# A survey of densities of states near the Fermi level in crystals of three elements

Here we compare 12 crystals of three elements in terms of their densities of states near the Fermi level. The values were computed with WC, using GPAW. The crystal structures had been relaxed beforehand with PBE. It should be kept in mind that the mean atomic mass follows from the formula alone and is not a computed result.

```
crystal              DOS within 0.2 eV of the Fermi level (states/eV per atom)  mean atomic mass (u)
Hf2TaC3 (Immm)                                                            0.23                  95.7
Ti2TaC3 (Immm)                                                            0.27                  52.1
TiNiSi4 (R-3m)                                                            0.36                  36.5
NbCrN (P4/nmm)                                                            0.39                  53.0
In2Cu3Sn2 (C2/m)                                                          0.40                  94.0
HfAlNi (P-62m)                                                            0.43                  88.1
CuGe3Te4 (Cmmm)                                                           0.43                  99.0
In2CdGe2 (I4_1/amd)                                                       0.45                  97.5
VMoC2 (Pmma)                                                              0.62                  42.7
VMnP (P4/nmm)                                                             0.79                  45.6
Ni4WMo3 (P-6m2)                                                           1.02                  88.3
Ta3Nb3Pb2 (R32)                                                           1.14                 154.5
```

In this table, the mean atomic mass and the density of states near the Fermi level show no clear relation to each other. Although HfAlNi and Ni4WMo3 share nearly the same mean atomic mass (88.1 u versus 88.3 u), they differ clearly in density of states near the Fermi level, at 0.43 states/eV per atom and 1.02 states/eV per atom.